**Table of lattice parameter b, minimum direct gap, transverse speed of sound and shear modulus for crystals of space group P2/m**

Here we look at 9 crystals of space group P2/m. Their lattice parameter b, minimum direct gap, transverse speed of sound and shear modulus were calculated in Quantum ESPRESSO 7.5 with PBEsol, and the table below shows the results.

```json
[
  {"crystal": "SiGe2SnO8", "b (Å)": 2.92, "minimum direct gap (eV)": 1.733, "transverse speed of sound (km/s)": 4.6, "shear modulus (GPa)": 129},
  {"crystal": "Sc2AlInN4", "b (Å)": 3.15, "minimum direct gap (eV)": 1.468, "transverse speed of sound (km/s)": 4.9, "shear modulus (GPa)": 131},
  {"crystal": "MgAlSe2I", "b (Å)": 3.69, "minimum direct gap (eV)": 1.342, "transverse speed of sound (km/s)": 2.0, "shear modulus (GPa)": 17},
  {"crystal": "BaCaMg4As4", "b (Å)": 4.41, "minimum direct gap (eV)": 1.088, "transverse speed of sound (km/s)": 3.0, "shear modulus (GPa)": 35},
  {"crystal": "Y2ScInN4", "b (Å)": 3.34, "minimum direct gap (eV)": 0.716, "transverse speed of sound (km/s)": 4.2, "shear modulus (GPa)": 110},
  {"crystal": "YSc2InN4", "b (Å)": 3.27, "minimum direct gap (eV)": 0.709, "transverse speed of sound (km/s)": 4.6, "shear modulus (GPa)": 125},
  {"crystal": "GaInAg2O4", "b (Å)": 3.13, "minimum direct gap (eV)": 0.417, "transverse speed of sound (km/s)": 2.3, "shear modulus (GPa)": 39},
  {"crystal": "YSc2AlN4", "b (Å)": 3.18, "minimum direct gap (eV)": 0.181, "transverse speed of sound (km/s)": 5.4, "shear modulus (GPa)": 138},
  {"crystal": "Y2ScAlN4", "b (Å)": 3.24, "minimum direct gap (eV)": 0.164, "transverse speed of sound (km/s)": 4.7, "shear modulus (GPa)": 118}
]
```

As a rule, though not without exceptions, the crystals whose shear modulus is higher are also those whose transverse speed of sound is higher. Not every pair follows the trend. Compare SiGe2SnO8 and Y2ScAlN4: the shear modulus is 129 GPa for SiGe2SnO8 and 118 GPa for Y2ScAlN4, while the transverse speed of sound is 4.6 km/s and 4.7 km/s, so here the transverse speed of sound is lower for the crystal whose shear modulus is higher. The shear modulus is highest for YSc2AlN4, at 138 GPa, and lowest for MgAlSe2I, at 17 GPa. Grouping the crystals gives the following means for the shear modulus: 124 GPa for the 5 that contain scandium, and 55 GPa for the remainder.